The mean nearest-neighbour distance, density and formation energy in this table belong to 8 crystals that contain selenium and result from calculations with PET-MAD-S 1.6+D3(BJ) in UPET.

| crystal | mean nearest-neighbour distance (Å) | density (g/cm³) | formation energy (eV/atom) |
|---|---|---|---|
| WMoSe4 (P-6m2) | 2.5267 | 7.9 | −0.690 |
| W3Se2S4 (Cm) | 2.4299 | 8.3 | −0.886 |
| ZnHgTeSe (R3m) | 2.5914 | 6.9 | −0.400 |
| In4TeSeS2 (P3m1) | 2.6360 | 5.2 | −0.634 |
| Cd3SeS2 (R3) | 2.5470 | 5.1 | −0.815 |
| W4Se3S5 (Cm) | 2.4357 | 8.3 | −0.861 |
| Sb2Se3 (Pnma) | 2.6490 | 5.7 | −0.288 |
| Sb4Te5Se (Cm) | 2.7918 | 6.1 | −0.133 |

- The formation energy is highest for Sb4Te5Se, at −0.133 eV/atom, and lowest for W3Se2S4, at −0.886 eV/atom.
- Sort the table by formation energy, and the mean nearest-neighbour distance mostly increases along with it.
- The tendency breaks for WMoSe4 and Cd3SeS2. With −0.690 eV/atom against −0.815 eV/atom, the formation energy of WMoSe4 is higher, yet its mean nearest-neighbour distance (2.5267 Å) is smaller than that of Cd3SeS2 (2.5470 Å).
- If you average the formation energy over the 4 crystals that contain sulfur, you get −0.799 eV/atom. For the remaining crystals you get −0.378 eV/atom.